### Calculated mean nearest-neighbour distance, longitudinal speed of sound and shear modulus of crystals of space group C2/m

For each of 11 crystals of space group C2/m, mean nearest-neighbour distance, longitudinal speed of sound and shear modulus are given. These were obtained with SevenNet-l3i5, run in SevenNet.

| crystal | mean nearest-neighbour distance (Å) | longitudinal speed of sound (km/s) | shear modulus (GPa) |
|---|---|---|---|
| Ca4TeCI2 | 2.794 | 3.221 | 13 |
| GaBiO3 | 2.051 | 4.063 | 19 |
| Sr2MgB2S6 | 2.105 | 4.489 | 15 |
| Lu2Sn2O7 | 2.009 | 4.908 | 36 |
| Ni5Pt | 2.490 | 5.139 | 69 |
| Ag2Sb8O21 | 2.042 | 5.896 | 51 |
| NbWSi2Ge2 | 2.668 | 5.901 | 94 |
| Hf3VO8 | 2.020 | 6.324 | 86 |
| Mg4Cd3O7 | 2.138 | 6.333 | 65 |
| Cr2Al2C3 | 1.982 | 7.112 | 63 |
| Li2AlGaO4 | 1.997 | 7.590 | 77 |

The longitudinal speed of sound ranges from 3.221 km/s for Ca4TeCI2 to 7.590 km/s for Li2AlGaO4. Where the longitudinal speed of sound is higher, the shear modulus is usually higher as well. The trend is not followed by Cr2Al2C3 and NbWSi2Ge2. The longitudinal speed of sound of Cr2Al2C3 is higher (7.112 km/s, against 5.901 km/s for NbWSi2Ge2), while the shear modulus of Cr2Al2C3, at 63 GPa, is lower than the 94 GPa of NbWSi2Ge2. For Ag2Sb8O21 and NbWSi2Ge2, the longitudinal speed of sound is nearly identical (5.896 km/s, 5.901 km/s), while the shear modulus is clearly different (51 GPa, 94 GPa).